A comparison of effective electron mass and effective hole mass across crystals of space group P3m1

Calculations with WC in GPAW provide the effective electron mass and effective hole mass of 9 crystals of space group P3m1, which are set out in the table below. Structural relaxation had been performed earlier with PBEsol, and the resulting crystal structures were used as they were. Unlike the other columns, the mean atomic mass is not calculated but simply follows from the formula of each crystal. The calculations do not indicate whether every crystal listed here can be made, and some of them are so far known only on paper.

<table>
<tr><th>crystal</th><th>mean atomic mass (u)</th><th>electron mass (mₑ)</th><th>hole mass (mₑ)</th></tr>
<tr><td>Al2GaAs3</td><td>58</td><td>0.076</td><td>0.16</td></tr>
<tr><td>MgZn2Te3</td><td>90</td><td>0.099</td><td>0.23</td></tr>
<tr><td>MgZn2Se3</td><td>65</td><td>0.112</td><td>0.28</td></tr>
<tr><td>CdPbTeSe</td><td>132</td><td>0.332</td><td>0.37</td></tr>
<tr><td>MgCd2S3</td><td>58</td><td>0.158</td><td>0.39</td></tr>
<tr><td>Mg5HgTeSe5</td><td>70</td><td>0.130</td><td>0.42</td></tr>
<tr><td>MgZn2S3</td><td>42</td><td>0.184</td><td>0.43</td></tr>
<tr><td>Si3GeC4</td><td>26</td><td>0.352</td><td>0.60</td></tr>
<tr><td>MgCd3Sn4O8</td><td>60</td><td>0.712</td><td>0.93</td></tr>
</table>

Looking across the table, the effective hole mass is mostly larger where the effective electron mass is larger, even if this does not hold for every pair of crystals. CdPbTeSe runs against this tendency: its effective electron mass of 0.332 mₑ is larger than that of Mg5HgTeSe5 (0.130 mₑ), yet its effective hole mass, 0.37 mₑ, is smaller than the 0.42 mₑ found for Mg5HgTeSe5. Taken as a group, the 3 crystals that contain cadmium show a mean effective electron mass of 0.401 mₑ, compared with 0.159 mₑ for the others.